Calculations with LDA in CP2K 2026.2 were performed for 9 aluminium vacancies, and the resulting maximum shift of a host atom and outward shift of the neighbours are collected in the table below.

| crystal | crystal structure | defect | max. shift of a host atom (Å) | mean outward shift of neighbours (Å) |
|---|---|---|---|---|
| Al4Te2SeS | P3m1 | Al vacancy (site 1 of 4), cell of 31 atoms | 0.95 | -0.544 |
| Al5InSb6 | Pm | Al vacancy (site 5 of 5), cell of 23 atoms | 0.30 | -0.223 |
| Al2GaAs3 | P3m1 | Al vacancy (site 2 of 2), cell of 23 atoms | 0.25 | -0.202 |
| Al3Co | P4/mmm | Al vacancy (13-fold site), cell of 31 atoms | 0.08 | -0.028 |
| CaAl2 | cubic Laves | Al vacancy, cell of 23 atoms | 0.05 | 0.023 |
| Al8Te4SeS3 | – | Al vacancy (site 3 of 4), sheet, cell of 31 atoms | 1.60 | -0.270 |
| Al | fcc | Al vacancy, cell of 26 atoms | 0.03 | -0.034 |
| AlSb | Cmcm | Al vacancy, cell of 31 atoms | 0.15 | -0.009 |
| Al5InAs6 | P3m1 | Al vacancy (site 3 of 5), cell of 47 atoms | 0.30 | -0.147 |

The largest outward shift of the neighbours in the table is found for the Al vacancy in CaAl2 (0.023 Å), the smallest for the Al vacancy in Al4Te2SeS (-0.544 Å). Crystals with a larger outward shift of the neighbours mostly have a smaller maximum shift of a host atom. This does not hold for the Al vacancy in AlSb and the Al vacancy in Al. The outward shift of the neighbours of the Al vacancy in AlSb is larger (-0.009 Å against -0.034 Å), but its maximum shift of a host atom is larger (0.15 Å against 0.03 Å).